Data for crystals that contain phosphorus: elastic constant C12, transverse speed of sound and longitudinal speed of sound

The table below lists the elastic constant C12, transverse speed of sound and longitudinal speed of sound of 12 crystals that contain phosphorus, as calculated with MACE-MPA-0 in MACE.

```
crystal       structure  C12 (GPa)  transverse speed of sound (km/s)  longitudinal speed of sound (km/s)
BP          zinc blende      117.4                             5.632                                 9.6
Ca3PN             Pm-3m       36.8                             4.316                                 7.2
Si3P4             P-43m       55.3                             3.764                                 6.9
Sr2InPO6         P4/mmm       77.7                             3.734                                 6.4
Al5AsP3N            R3m       79.9                             3.441                                 7.1
Ta6As5P           P-62m      147.9                             3.123                                 5.6
In5P4N              R3m       50.8                             2.424                                 4.7
In5P3N2             R3m       51.4                             2.400                                 4.7
Li2AuP         P6_3/mmc       65.8                             1.998                                 3.7
MgIn2SbP         P6_3mc       30.0                             1.703                                 3.6
Mg4PbBi2P2       P4/mmm       34.4                             1.617                                 3.4
GaAu5P           P4/mmm       82.8                             0.707                                 2.7
```

For most entries, a higher longitudinal speed of sound is accompanied by a higher transverse speed of sound. Al5AsP3N and Si3P4 run against this tendency. Although Al5AsP3N has the higher longitudinal speed of sound (7.1 km/s, compared with 6.9 km/s for Si3P4), its transverse speed of sound of 3.441 km/s is lower than the 3.764 km/s of Si3P4. BP is found to have the highest transverse speed of sound in the table (5.632 km/s), while GaAu5P has the lowest (0.707 km/s).